Using GPAW with HSE06@PBE, we calculated the gap between filled and empty levels and maximum atomic spin moment of 17 point defects in crystals that contain oxygen. The table summarises these values. The crystal structures used here had been relaxed beforehand with PBE.

| crystal | crystal structure | defect | gap between filled and empty levels (eV) | max. spin moment of an atom (μB) |
|---|---|---|---|---|
| BaZrO3 | R-3m | 14.3% Bi, −2% biaxial strain in the (111) plane | 1.154 | 0.204 |
| YTaO4 | P2/c | 12.5% N | 1.462 | 0.227 |
| ZrHfO4 | P-4m2 | 12.5% F | 1.000 | 0.236 |
| Al2O3 | R-3c | H interstitial, cell of 41 atoms | 3.518 | 0.238 |
| Ta2O5 | Pmmn | 5% N | 2.430 | 0.246 |
| LaYO3 | Cm | 11.1% N | 1.472 | 0.253 |
| LaTaO4 | P2_1/c | Ta vacancy, cell of 23 atoms | 2.444 | 0.261 |
| Ba2LaTaO6 | R-3 | 16.7% N | 1.254 | 0.266 |
| GaInO3 | P6_3/mmc | P-doped, cell of 30 atoms | 1.145 | 0.274 |
| Si2GeO6 | C2 | 4.17% N | 3.066 | 0.297 |
| LaYNb2O8 | C2 | Nb interstitial, cell of 25 atoms | 1.082 | 0.323 |
| WMoPb2O8 | I-4 | Ga-doped, cell of 24 atoms | 1.502 | 0.333 |
| MgBe3O4 | Cm | Be vacancy (site 3 of 3), cell of 31 atoms | 1.458 | 0.342 |
| CaGa4O7 | C2/c | Ga vacancy (site 2 of 2), cell of 23 atoms | 2.052 | 0.459 |
| CdSnO3 | R-3 | Sn vacancy, cell of 29 atoms | 0.346 | 0.470 |
| HfGeO4 | Cmmm | Ge vacancy, cell of 23 atoms | 1.385 | 0.613 |
| LaYTa2O8 | P2 | W-doped, cell of 24 atoms | 1.718 | 0.627 |

The largest maximum atomic spin moment in the table belongs to W-doped LaYTa2O8 (0.627 μB). The smallest maximum atomic spin moment belongs to BaZrO3 with 14.3% Bi (0.204 μB). For this set of crystals, the maximum atomic spin moment and the gap between filled and empty levels vary without any clear link between them.